For 17 films with (100) faces, work function and density of states near the Fermi level were calculated with HSE06, using the unnamed code. The results are tabulated below. All structures were relaxed with PBEsol before these calculations.

| crystal | crystal structure | film | work function (eV) | DOS within 0.2 eV of the Fermi level (states/eV per atom) |
|---|---|---|---|---|
| VRh5Ir3(100) | – | 8 Å, Ir at the surface | 4.74 | 0.748 |
| Ta5Nb3Pd(100) | – | 10 Å, Nb at the surface | 3.53 | 0.719 |
| Ta8Pd(100) | – | 10 Å, Ta at the surface | 3.77 | 0.713 |
| Hf2ZnIn4(100) | – | 10 Å, Zn at the surface | 3.87 | 0.668 |
| Hf3Ta2NbSi4(100) | – | 14 Å, Nb at the surface | 4.28 | 0.557 |
| YNiCuSi2(100) | – | 8 Å, Ni at the surface | 4.25 | 0.534 |
| Zn3Ru(100) | – | 7 Å, Zn at the surface | 4.22 | 0.458 |
| Hf2Ge2SbAs(100) | – | 8 Å, As at the surface | 4.23 | 0.397 |
| CaCo2Si2(100) | I4/mmm | 7.7 Å | 4.00 | 0.385 |
| La5As4P(100) | Immm | 6.5 Å | 3.42 | 0.357 |
| BaCuAgGe2(100) | – | 9 Å, Cu at the surface | 3.45 | 0.341 |
| InAu3BiSb(100) | P2_1/m | 14.8 Å | 4.17 | 0.340 |
| YCuAgSi2(100) | – | 8 Å, Ag at the surface | 4.35 | 0.311 |
| Nb2Te3(100) | C2/m | 6.2 Å | 4.73 | 0.311 |
| Ca5Co6Ni4Si10(100) | – | 10 Å, Ni at the surface | 3.92 | 0.308 |
| ZrCoBC(100) | – | 10 Å, Co at the surface | 4.35 | 0.257 |
| Hf5Ge3Pb2Te5(100) | – | 10 Å, Pb at the surface | 4.28 | 0.231 |

No clear link between work function and density of states near the Fermi level appears in these data. Work function ranges from 3.42 eV for La5As4P(100) to 4.74 eV for VRh5Ir3(100). YNiCuSi2(100) (4.25 eV) and Hf5Ge3Pb2Te5(100) (4.28 eV) are close in work function, yet their density of states near the Fermi level is 0.534 states/eV per atom and 0.231 states/eV per atom.